Crystals that contain indium and their calculated density and minimum direct gap

For 20 crystals that contain indium, the table gives the density and minimum direct gap. These are calculated values, obtained with r2SCAN+D3(BJ) in the unnamed code. The mean atomic mass is not a result of the calculations. It follows directly from the formula of each crystal.

```
crystal      structure  mean atomic mass (u)  density (g/cm³)  minimum direct gap (eV)
InSe               R3m                 96.90             5.44                     0.83
In2Se3           P-3m1                 93.31             5.99                     0.85
GaInTe2         P6_3mc                109.94             5.50                     0.69
ZnIn2S4         P6_3mc                 60.47             4.43                     0.56
In8TeSe6S           Cm                 97.00             5.37                     0.83
Al3GaIn4O12         R3                 40.10             6.47                     3.07
ScInO3            R-3c                 41.55             5.66                     2.57
InS               R-3m                 73.44             4.60                     1.18
GaInO3            R-3c                 46.51             7.27                     2.24
InAuF4            Cmmm                 64.63             6.41                     0.30
InAgGeSe4          I-4                 87.31             5.58                     1.39
InAgSe2          I-42d                 95.16             5.72                     0.41
Sc3InN4          P-6m2                 38.21             4.67                     1.75
GaIn3O6             R3                 51.02             7.18                     2.20
Al2GaInN4          I-4                 36.82             5.24                     2.61
Y3Sc4InN8         Pmmm                 42.09             5.50                     0.64
GaInAsP            R3m                 72.61             5.04                     0.83
AlInO3            R-3c                 37.96             6.42                     2.85
Al2GaInO6           R3                 33.45             5.74                     4.26
Ga2InAs2P         P3m1                 72.51             5.15                     0.57
```

Of all the crystals in the table, Al2GaInO6 has the largest minimum direct gap, 4.26 eV, and InAuF4 the smallest, 0.30 eV. In most of the table, the minimum direct gap falls as the mean atomic mass rises, so that a higher mean atomic mass tends to come with a smaller minimum direct gap.

One exception: InSe has a higher mean atomic mass than InAuF4 (96.90 u against 64.63 u), while its minimum direct gap is larger (0.83 eV against 0.30 eV). The mean atomic mass hardly differs between ScInO3 (41.55 u) and Y3Sc4InN8 (42.09 u). Their minimum direct gaps, however, are quite different, 2.57 eV against 0.64 eV.